## Films that contain nitrogen: band gap, ionisation energy and electron affinity

This table gives calculated values of the band gap, ionisation energy and electron affinity for 8 films that contain nitrogen. All calculations were carried out with rev-vdW-DF2 in CP2K. Structural relaxation was done beforehand, with PBE.

```
crystal           crystal structure    film  band gap (eV)  ionisation energy (eV)  electron affinity (eV)
YSc4N5(100)                    C2/m  14.1 Å          0.288                     4.1                    3.82
Sc4InN5(010)                   Immm   6.8 Å          0.718                     4.1                    3.41
Ga2InN3(010)                   Imm2   5.0 Å          0.963                     6.0                    5.08
AlBN2(11-20)                    R3m   4.3 Å          0.967                     5.0                    3.99
ScAl2InN4(11-20)               R-3m   6.2 Å          0.166                     4.8                    4.64
ScN(001)                  rock salt   4.5 Å          0.515                     3.7                    3.14
AlBPN(11-20)                   P3m1   4.8 Å          1.490                     5.7                    4.18
Si3N4(0001)                  P6_3/m   7.3 Å          1.904                     6.0                    4.11
```

- As the electron affinity becomes larger, the ionisation energy mostly becomes higher too, with some exceptions.
- ScAl2InN4(11-20) and Si3N4(0001) go against this tendency. The electron affinity is larger for ScAl2InN4(11-20) (4.64 eV) than for Si3N4(0001) (4.11 eV), whereas the ionisation energy of ScAl2InN4(11-20), 4.8 eV, is lower than that of Si3N4(0001), 6.0 eV.
- Averaged over the 4 crystals that contain scandium, the electron affinity is 3.75 eV. The remaining crystals average 4.34 eV.